## Results for crystals of space group P-3m1: band gaps

The table lists the band gaps of 8 crystals of space group P-3m1, calculated with LDA in PySCF. The crystal structures were relaxed beforehand with r2SCAN+D3(BJ). Unlike the other columns, the mean atomic mass needs no calculation and follows from the formula. LDA tends to give band gaps below the measured values.

<table>
<tr><th>crystal</th><th>band gap (eV)</th><th>mean atomic mass (u)</th></tr>
<tr><td>NbMoSe4</td><td>0.0</td><td>84.12</td></tr>
<tr><td>Ge3Se4S2</td><td>0.0</td><td>66.43</td></tr>
<tr><td>Zr3Se4S2</td><td>0.2</td><td>72.63</td></tr>
<tr><td>HfTiS4</td><td>0.2</td><td>59.10</td></tr>
<tr><td>HfSn4Se10</td><td>0.4</td><td>96.20</td></tr>
<tr><td>CaH2O2</td><td>4.1</td><td>14.82</td></tr>
<tr><td>MoSeS</td><td>0.6</td><td>68.99</td></tr>
<tr><td>WTeSe</td><td>0.5</td><td>130.14</td></tr>
</table>

In this set, the band gap does not follow the mean atomic mass in any clear way.